A table of crystals of space group I4/mmm with their density of states near the Fermi level and density

Let us work through a set of 9 crystals of space group I4/mmm. Their density of states near the Fermi level and density were calculated with the unnamed code at the HSE06 level and are listed below.

| crystal | DOS within 0.2 eV of the Fermi level (states/eV per atom) | density (g/cm³) |
|---|---|---|
| Pt3Mo | 0.53 | 18.90 |
| Pt2Rh | 1.30 | 18.69 |
| Sc2Ga4FeGe2 | 0.30 | 6.17 |
| Cu3Si | 0.19 | 7.58 |
| Cu3Sn | 0.18 | 8.89 |
| Cu3Ge | 0.20 | 8.57 |
| CuRh2 | 0.89 | 11.32 |
| W2Mo3 | 0.41 | 13.98 |
| Ta2Mo3 | 0.44 | 13.25 |

If we sort by density of states near the Fermi level, Pt2Rh comes out on top with 1.30 states/eV per atom and Cu3Sn ends up last with 0.18 states/eV per atom. In most rows, the density of states near the Fermi level is higher when the density is higher. This is a tendency rather than a strict rule. Compare Cu3Sn and Sc2Ga4FeGe2. Cu3Sn has the higher density, 8.89 g/cm³ against 6.17 g/cm³. But its density of states near the Fermi level, 0.18 states/eV per atom, is lower than the 0.30 states/eV per atom of Sc2Ga4FeGe2. The same kind of exception turns up again for W2Mo3 and CuRh2. Here W2Mo3 has the higher density, 13.98 g/cm³ against 11.32 g/cm³ for CuRh2, yet its density of states near the Fermi level of 0.41 states/eV per atom is lower than the 0.89 states/eV per atom found for CuRh2. Now follow one element down its group in the periodic table: Cu3Si 0.19 states/eV per atom, Cu3Ge 0.20 states/eV per atom, Cu3Sn 0.18 states/eV per atom. The density of states near the Fermi level does not change in one direction all the way. Look at Pt3Mo next to Pt2Rh: a density of 18.90 g/cm³ against 18.69 g/cm³ is hardly a difference, but a density of states near the Fermi level of 0.53 states/eV per atom against 1.30 states/eV per atom clearly is.